# Band gaps for a set of crystals that contain sodium

The table lists band gaps for 17 crystals that contain sodium, calculated with HSE06@PBE in GPAW 26.7.0. The geometries were taken from a previous relaxation with r2SCAN. The mean atomic mass follows directly from the composition and is not a calculation result.

| crystal | band gap (eV) | mean atomic mass (u) |
|---|---|---|
| NaGeI3 (cubic perovskite) | 0.61 | 95.26 |
| NaBiS2 (R-3m) | 2.11 | 74.02 |
| RbNaSe (half-Heusler) | 2.63 | 62.48 |
| NaLiTa2S6 (Amm2) | 2.44 | 58.42 |
| K3NaW2O6 (P-3) | 3.25 | 50.33 |
| NaLi3Ta4O12 (R32) | 5.06 | 47.98 |
| NaSbN2 (R-3m) | 2.77 | 43.19 |
| Na3BiO4 (P2/c) | 2.62 | 42.74 |
| K3NaTe2O6 (P-3) | 4.83 | 40.96 |
| Na3AsS4 (I-43m) | 2.70 | 34.02 |
| NaSeCN (R3m) | 4.11 | 31.99 |
| Na3SbO4 (P-43n) | 4.11 | 31.84 |
| NaCaP (P-62m) | 2.22 | 31.35 |
| K3NaSe2O8 (P-3m1) | 5.98 | 30.44 |
| NaMgF3 (cubic perovskite) | 8.31 | 20.86 |
| NaAlSiO4 (P6_3) | 5.83 | 20.29 |
| Na2Be2O3 (P2_1/c) | 6.23 | 16.00 |

- Mean atomic mass and band gap tend to move in opposite directions here. Crystals with a higher mean atomic mass mostly show a smaller band gap.
- The tendency does not hold for NaLi3Ta4O12 compared with NaCaP. With mean atomic mass values of 47.98 u and 31.35 u, their band gaps are 5.06 eV and 2.22 eV, so the band gap of NaLi3Ta4O12 is larger.
- The band gap ranges from 0.61 eV for NaGeI3 to 8.31 eV for NaMgF3.
- Of the crystals listed, 3 contain sulfur. Their mean band gap is 2.42 eV, against 4.18 eV for the others.